The formation energy, density and band gap shown here for 6 crystals of space group Cm that contain nitrogen are calculated values. VASP was used, with PBEsol as the method. Unlike the other columns, the mean atomic mass follows directly from the formula.

```
crystal	mean atomic mass (u)	formation energy (eV/atom)	density (g/cm³)	band gap (eV)
Ta3Nb3CN5	75.3	-1.216	11.90	0.00
Sc2AlGa3P3N3	38.4	-0.855	4.01	1.30
Al2Ga3InAs4N2	58.8	-0.371	5.20	0.72
ZrHf2Ti3N6	56.3	-1.930	8.88	0.00
Sc4AlGaIn2N8	38.6	-1.145	5.84	0.96
ScB3N4	16.7	-1.071	3.27	1.10
```

- Of all crystals in the table, ScB3N4 has the lowest density (3.27 g/cm³) and Ta3Nb3CN5 the highest (11.90 g/cm³).
- A tendency can be seen for the band gap to be smaller in crystals whose density is higher.
- An exception is found for Sc2AlGa3P3N3 and ScB3N4: the density of Sc2AlGa3P3N3 is higher (4.01 g/cm³ against 3.27 g/cm³), yet its band gap is larger (1.30 eV against 1.10 eV).
- A mean density of 4.37 g/cm³ is found for the 3 crystals that contain scandium, compared with 8.66 g/cm³ for the rest.

Not all of these crystals are necessarily possible to make. Calculations of this kind cannot show this, and some of the crystals exist only on paper.